Formation energy and lattice parameter c of crystals of space group P2_1/c that contain bromine

The formation energy and lattice parameter c below are computed values. We got them with PBEsol in VASP 6.6.1, for 7 crystals of space group P2_1/c that contain bromine.

| crystal | formation energy (eV/atom) | c (Å) |
|---|---|---|
| RbAlBr4 | -1.42 | 6.72 |
| RbInBr4 | -1.26 | 7.14 |
| RbTlBr4 | -1.03 | 7.42 |
| RbAuBr4 | -0.89 | 10.39 |
| InAgBr4 | -0.76 | 7.68 |
| CrInBr3 | -0.71 | 9.26 |
| InCuBr3 | -0.58 | 9.20 |

Put the formation energy next to the lattice parameter c. Mostly, when one goes up, so does the other. But look at InCuBr3 and RbAuBr4. InCuBr3 has the higher formation energy, -0.58 eV/atom against -0.89 eV/atom. Yet its lattice parameter c is smaller: 9.20 Å against 10.39 Å. Split the table. The 4 crystals that contain rubidium have a mean formation energy of -1.15 eV/atom. The others have -0.68 eV/atom.